Using r2SCAN+rVV10+SOC as implemented in the unnamed plane-wave code, we obtain the change in volume per atom and distance to the site's neighbours of 8 point defects in crystals that contain oxygen, shown in the table.

| crystal | crystal structure | defect | change in volume (%) | mean distance to neighbours (Å) |
|---|---|---|---|---|
| TiO2 | I4_1/amd | 25% Pd | 0.98 | 1.9811 |
| GaAgO2 | R-3m | Pb-doped, cell of 52 atoms | 3.01 | 2.1950 |
| ZnO | zinc blende | 3.7% Pb | 2.21 | 2.2738 |
| SnO | P4/nmm | Pb-doped, cell of 32 atoms | 1.10 | 2.3580 |
| NbAlO4 | C2/m | 16.7% Ga | 0.97 | 1.9664 |
| PbO | P6_3mc | Sb-doped, cell of 32 atoms | −1.23 | 2.0704 |
| RuO2 | rutile | 12.5% Cd | 3.34 | 2.1801 |
| PbO2 | Pa-3 | 12.5% Ge | −4.42 | 1.9550 |

With 2.3580 Å, Pb-doped SnO tops the table in distance to the site's neighbours, and PbO2 with 12.5% Ge comes last with 1.9550 Å. The distance to the site's neighbours mostly increases along with the change in volume per atom: a larger change in volume per atom usually comes with a larger distance to the site's neighbours. RuO2 with 12.5% Cd departs from this trend: its change in volume per atom is larger than that of Pb-doped SnO (3.34 % against 1.10 %), yet its distance to the site's neighbours is smaller (2.1801 Å against 2.3580 Å).